# Band gap on the k-point mesh and net spin moment per atom for a set of crystals that contain chromium

The table lists the band gap on the k-point mesh and net spin moment per atom of 10 crystals that contain chromium, calculated with r2SCAN in VASP. All structures were relaxed with PBE+U before these calculations. Zero stands for any gap under 0.1 eV.

```
crystal      structure  gap on the k-point mesh (eV)  net moment per atom (μB)
CrCuAg6F12         R-3                           0.3                     0.050
Cr6Cu2B4O17         Cm                           0.5                     0.000
Cs2CrGe3O9         P-1                           0.5                     0.133
Mg2CrP2O9         Iba2                           0.7                     0.143
Cs2V2CrO8         Pba2                           0.8                     0.154
BaCrInF7          C2/c                           1.3                     0.000
Li2CrCoF7         C2/m                           1.5                     0.273
Na2TaCr3O8        R-3m                           1.9                     0.642
CrTl2AgF6        Fm-3m                           2.5                     0.300
Li2ZnCrF7         Ima2                           3.1                     0.273
```

As a rule, though with exceptions, the crystals with a larger net spin moment per atom also have a larger band gap on the k-point mesh. The tendency does not hold for Cs2CrGe3O9 and BaCrInF7. The net spin moment per atom of Cs2CrGe3O9 is larger, 0.133 μB against 0.000 μB, but its band gap on the k-point mesh, 0.5 eV, is smaller than that of BaCrInF7, 1.3 eV.